For 20 films that contain lutetium, the table gives the surface energy and band gap. These values come from calculations with PBE, carried out in Quantum ESPRESSO 7.5.

| crystal | crystal structure | film | surface energy (J/m²) | band gap (eV) |
|---|---|---|---|---|
| LuPtBi(110) | half-Heusler | 4.7 Å | 0.934 | 0.000 |
| LuBi(001) | rock salt | 15.6 Å | 0.491 | 0.000 |
| LuScP2(110) | P4/mmm | 10.9 Å | 0.748 | 0.000 |
| Li2LuMg(110) | Heusler | 12.5 Å | 0.736 | 0.000 |
| LuSi2(11-20) | P6/mmm | 8.2 Å | 0.592 | 0.000 |
| LuSe(110) | rock salt | 8.0 Å | 0.807 | 0.000 |
| Lu2Sc3N5(010) | Immm | 9.2 Å | 1.171 | 0.183 |
| LuScBiSb(11-20) | R3m | 4.3 Å | 0.788 | 0.505 |
| LuN(001) | rock salt | 4.7 Å | 1.148 | 0.772 |
| LuInO3(100) | C2/m | 5.8 Å | 0.863 | 2.247 |
| LuTiClO3(100) | C2/m | 4.8 Å | 0.738 | 2.558 |
| LuYO3(11-20) | P3m1 | 3.6 Å | 1.200 | 2.773 |
| La2LuYO6(010) | Cm | 7.6 Å | 0.952 | 2.823 |
| LaLuO3(100) | Pnma | 12.0 Å | 1.000 | 3.197 |
| LuYV2O8(100) | I-4m2 | 3.6 Å | 0.603 | 3.257 |
| LuAlO3(11-20) | R3c | 7.9 Å | 1.322 | 3.651 |
| Lu2O3(0001) | P-3m1 | 5.8 Å | 0.801 | 3.655 |
| LuScO3(001) | C2/m | 5.9 Å | 0.891 | 3.759 |
| Lu2Si2O7(110) | C2/m | 15.9 Å | 0.957 | 4.252 |
| LuF3(11-20) | P-3m1 | 7.7 Å | 0.367 | 6.893 |

Compare LuScBiSb(11-20) with Lu2O3(0001). The surface energy is almost equal (0.788 J/m² against 0.801 J/m²), while the band gap is 0.505 eV for the one and 3.655 eV for the other. Knowing the surface energy of a crystal in this table tells us little about its band gap.